The table holds calculated outward shift of the neighbours and maximum shift of a host atom. It covers 15 point defects in crystals that contain indium. The calculations used MACE-MPA-0+D3(BJ) in MACE 0.3.16.

| crystal | crystal structure | defect | mean outward shift of neighbours (Å) | max. shift of a host atom (Å) |
|---|---|---|---|---|
| GaInS2 | R3m | In vacancy, cell of 27 atoms | 0.2 | 1.592 |
| Al2InSbAs2 | Imm2 | As vacancy (next to 2 Al and 2 In), cell of 29 atoms | -0.5 | 0.765 |
| GaInAs2 | P-4m2 | As vacancy, cell of 31 atoms | -0.5 | 0.685 |
| Ga3InSe3S | P3m1 | Se vacancy (site 3 of 3), cell of 31 atoms | 0.5 | 0.474 |
| GaIn2P3 | P3m1 | In vacancy (site 2 of 2), cell of 23 atoms | -0.3 | 0.332 |
| Al3InN4 | P3m1 | N vacancy (site 2 of 4), cell of 31 atoms | 0.0 | 0.309 |
| InCu7O4 | C2/m | Cu vacancy (site 4 of 4), cell of 23 atoms | -0.2 | 0.268 |
| InAlN2 | P3m1 | N vacancy (next to 1 Al and 3 In), cell of 35 atoms | -0.1 | 0.244 |
| AlGaIn2O6 | R3 | Ga vacancy, cell of 39 atoms | 0.2 | 0.225 |
| Al2InP3 | P3m1 | P-on-In antisite, −2.4% biaxial strain in the (0001) plane, cell of 24 atoms | -0.1 | 0.184 |
| Al3Ga2InAs6 | Cm | In-on-Al antisite (site 3 of 3), cell of 24 atoms | 0.1 | 0.180 |
| Ga3InTeSe3 | P3m1 | Se vacancy (site 1 of 3), −2.4% biaxial strain in the (0001) plane, cell of 31 atoms | -0.2 | 0.162 |
| GaIn3O6 | R3 | Ga-on-In antisite (site 1 of 3), cell of 40 atoms | -0.1 | 0.158 |
| Al2GaInO6 | R3 | Ga-on-In antisite, cell of 40 atoms | -0.1 | 0.158 |
| In8Se5S3 | Pm | S-on-Se antisite (site 1 of 5), cell of 32 atoms | 0.0 | 0.058 |

There is no clear link between the outward shift of the neighbours and the maximum shift of a host atom in these data.